Here we collect 8 point defects in crystals that contain lithium and their maximum atomic spin moment and density of states near the Fermi level. Every value was calculated with r2SCAN, using the unnamed plane-wave code. The structures used here come from an earlier relaxation with PBEsol.

```
crystal	crystal structure	defect	max. spin moment of an atom (μB)	DOS within 0.4 eV of the Fermi level (states/eV per atom)
LiMg6MnO8	P4/mmm	O vacancy (next to 4 Mg and 2 Mn), cell of 31 atoms	3.41	0.03
LiMnAs	P4/nmm	Cu-doped, cell of 24 atoms	3.80	0.05
Li4FeCuCl8	C2/m	Zn-doped, cell of 28 atoms	3.55	0.12
Li5TiAs2N	P4/mmm	V-doped, cell of 36 atoms	0.87	0.13
LiTi2O4	Imm2	Mo-doped, cell of 35 atoms	0.91	0.16
LiMnPd2	Heusler	Pd vacancy, cell of 31 atoms	4.11	0.25
LiCo2O4	Imma	Cu-doped, cell of 28 atoms	2.71	0.36
LiCo2	P6_3/mmc	Fe-doped, cell of 36 atoms	2.87	0.64
```

The maximum atomic spin moment and the density of states near the Fermi level show no obvious trend against each other in this set. Looking at the 3 crystals that contain manganese, their density of states near the Fermi level averages 0.11 states/eV per atom. The other crystals average 0.28 states/eV per atom. Of all crystals in the table, Fe-doped LiCo2 has the highest density of states near the Fermi level (0.64 states/eV per atom) and the O vacancy in LiMg6MnO8 the lowest density of states near the Fermi level (0.03 states/eV per atom).